Mean nearest-neighbour distance and formation energy: crystals of space group Imma that contain tin

Each of the 11 crystals of space group Imma that contain tin in this table has its mean nearest-neighbour distance and formation energy given, calculated with PBEsol in VASP 6.6.1.

```
crystal	mean nearest-neighbour distance (Å)	formation energy (eV/atom)
Sn2C	2.075	0.607
SiGeSn	2.490	0.110
WSnTe4	2.754	0.015
TiSnTe4	2.794	-0.368
MoSnS4	2.427	-0.474
Sn4Se3S	2.916	-0.490
PbSnS2	2.894	-0.501
HfSnSe4	2.674	-0.781
CsSnI2Br	3.223	-1.195
Cd2SnO4	2.120	-1.392
AlCuSnO4	1.965	-1.730
```

Knowing the mean nearest-neighbour distance of a crystal in this table tells us little about its formation energy. The formation energy ranges from -1.730 eV/atom for AlCuSnO4 up to 0.607 eV/atom for Sn2C.